Survey of lattice parameter a, density and formation energy in crystals of space group P-43m

This table collects the lattice parameter a, density and formation energy of 12 crystals of space group P-43m. The values come from r2SCAN+D3(BJ) calculations carried out in VASP. Mean atomic masses are taken from the formulas, not from the calculations.

```
crystal    a (Å)  density (g/cm³)  mean atomic mass (u)  formation energy (eV/atom)
NaSrIn3P4   6.26            3.923                 64.33                       −0.42
BeCu3S4     5.06            4.198                 40.99                       −0.52
BeCu3Te4    5.76            6.185                 88.76                       −0.11
Al4SbAs3    5.78            3.911                 56.81                       −0.47
Al4Sb3As    6.03            4.156                 68.52                       −0.29
LiAuSb      6.38            8.341                108.56                       −0.25
Al4As3P     5.60            3.439                 45.46                       −0.63
Ga4Sb3P     5.93            5.375                 84.39                       −0.23
In4Sb3P     6.36            5.523                106.94                       −0.21
Al4Sb3P     5.97            3.929                 63.02                       −0.29
Al4PN3      4.63            3.018                 22.62                       −1.17
KSrIn3P4    6.44            3.706                 66.12                       −0.20
```

The largest lattice parameter a in the table belongs to KSrIn3P4 (6.44 Å), the smallest to Al4PN3 (4.63 Å). Where the mean atomic mass is higher, the lattice parameter a is mostly larger too.

Compare BeCu3Te4 and NaSrIn3P4. The mean atomic mass is higher for BeCu3Te4 (88.76 u) than for NaSrIn3P4 (64.33 u), while the lattice parameter a is smaller for BeCu3Te4 (5.76 Å) than for NaSrIn3P4 (6.26 Å). Replacing one element by the next member of its group does not shift the lattice parameter a consistently: Al4Sb3P 5.97 Å, Ga4Sb3P 5.93 Å, In4Sb3P 6.36 Å. Dividing the table by whether the crystals contain indium gives 3 crystals with a mean lattice parameter a of 6.35 Å and a remainder with a mean of 5.68 Å.